Shortest interatomic distance, volume per atom and density across crystals of two elements

This data set contains 13 crystals of two elements. For each, the unnamed code with PBEsol provides the calculated shortest interatomic distance, volume per atom and density.

| crystal | structure | shortest distance (Å) | volume per atom (Å³) | density (g/cm³) |
|---|---|---|---|---|
| VPt3 | Cu3Au type | 2.737 | 14.5 | 18.2 |
| Cu3Au | Cu3Au type | 2.626 | 12.8 | 12.6 |
| InPd3 | Cu3Au type | 2.807 | 15.6 | 11.5 |
| TaO2 | rutile | 2.007 | 11.7 | 10.1 |
| Bi2Te3 | tetradymite | 3.036 | 31.9 | 8.3 |
| Zn6Mo | Fm-3m | 2.679 | 15.5 | 7.5 |
| V3Ga | Pm-3n | 2.361 | 13.2 | 7.0 |
| SnSe | GeS type | 2.730 | 24.5 | 6.7 |
| SnTe | rock salt | 3.145 | 31.1 | 6.6 |
| VN | rock salt | 2.037 | 8.4 | 6.4 |
| GeTe | R3m | 2.833 | 26.2 | 6.3 |
| YAs | rock salt | 2.874 | 23.7 | 5.7 |
| Ti3O5 | C2/m | 1.875 | 10.6 | 4.4 |

The data show a tendency for the volume per atom to follow the shortest interatomic distance, so crystals with a larger shortest interatomic distance mostly show a larger volume per atom. InPd3 breaks the pattern relative to SnSe. Its shortest interatomic distance is larger (2.807 Å against 2.730 Å), while its volume per atom is smaller (15.6 Å³ against 24.5 Å³). Averaged over the 3 crystals that contain tellurium, the shortest interatomic distance comes to 3.005 Å. The other crystals give a mean of 2.473 Å.